**Calculated densities of states near the Fermi level of crystals of space group P6_3/mmc**

This table holds calculated densities of states near the Fermi level for 8 crystals of space group P6_3/mmc. The calculations were done in FLEUR MaX-R8.1 at the WC level. The calculations used structures that had first been relaxed with r2SCAN. The mean atomic mass column needs no calculation, since it follows from the formula alone.

```
crystal  mean atomic mass (u)  DOS within 0.2 eV of the Fermi level (states/eV per atom)
NbIr3                  167.39                                                      0.356
Ti3Sn                   65.58                                                      1.056
Sn                     118.71                                                      0.059
Sc2In                   68.24                                                      1.472
Cr3Ge                   57.15                                                      0.946
WB2                     68.49                                                      0.123
NaAuAs                  98.29                                                      0.560
Zr3Al                   75.16                                                      0.844
```

No crystal in the table exceeds the density of states near the Fermi level of Sc2In, which is 1.472 states/eV per atom, and none falls below that of Sn, which is 0.059 states/eV per atom. There is a tendency for the mean atomic mass to be lower when the density of states near the Fermi level is higher. One exception is Sc2In. Its density of states near the Fermi level is higher than that of Cr3Ge (1.472 states/eV per atom against 0.946 states/eV per atom), and still its mean atomic mass, at 68.24 u, is higher than that of Cr3Ge, at 57.15 u. Another such case is NaAuAs compared with WB2. The density of states near the Fermi level of NaAuAs, 0.560 states/eV per atom, is higher than the 0.123 states/eV per atom found for WB2, yet the mean atomic mass of NaAuAs (98.29 u) is higher than that of WB2 (68.49 u).